## Debye temperature, minimum optical phonon frequency and mean nearest-neighbour distance of crystals of space group C222: Calculated Values

For 17 crystals of space group C222, the Debye temperature, minimum optical phonon frequency and mean nearest-neighbour distance were calculated with PET-OMat-S using UPET, and the table gives the results.

| crystal | elastic Debye temperature (K) | min. optical phonon at Γ (cm⁻¹) | mean nearest-neighbour distance (Å) |
|---|---|---|---|
| Zr3HfO8 | 394.7 | 118.65 | 2.08 |
| Al6AsP5 | 506.2 | 111.08 | 2.39 |
| Ga6AsP5 | 399.5 | 85.76 | 2.39 |
| Si11Sn | 376.0 | 21.83 | 2.49 |
| TaVSi4 | 593.7 | 88.77 | 2.53 |
| Al2SbAs | 325.6 | 70.86 | 2.54 |
| ZrTaW2Si8 | 511.3 | 107.27 | 2.55 |
| NbMo2Si6 | 654.6 | 174.14 | 2.56 |
| Al8Cu3Pt | 265.6 | 44.04 | 2.56 |
| WMo2Si6 | 583.7 | 156.60 | 2.56 |
| W2MoSi6 | 534.5 | 142.22 | 2.57 |
| TiNb2Si6 | 647.6 | 134.26 | 2.57 |
| Hf3VSi8 | 478.9 | 118.77 | 2.58 |
| NbMo2Ge6 | 440.4 | 114.43 | 2.65 |
| CoAuSn8 | 182.3 | 39.87 | 2.73 |
| NiCuSn8 | 177.6 | 44.26 | 2.75 |
| In2SbP | 213.2 | 23.21 | 2.84 |

The highest Debye temperature in the table belongs to NbMo2Si6, at 654.6 K, and the lowest to NiCuSn8, at 177.6 K. In most pairs, the crystal with the higher Debye temperature also has the higher minimum optical phonon frequency.

Compare TaVSi4 with Hf3VSi8: the Debye temperature is 593.7 K against 478.9 K, while the minimum optical phonon frequency is 88.77 cm⁻¹ against 118.77 cm⁻¹, so TaVSi4 has the lower minimum optical phonon frequency despite the higher Debye temperature. For TaVSi4, the Debye temperature is 593.7 K and the minimum optical phonon frequency 88.77 cm⁻¹. For WMo2Si6, these are 583.7 K and 156.60 cm⁻¹, close in the first but not in the second.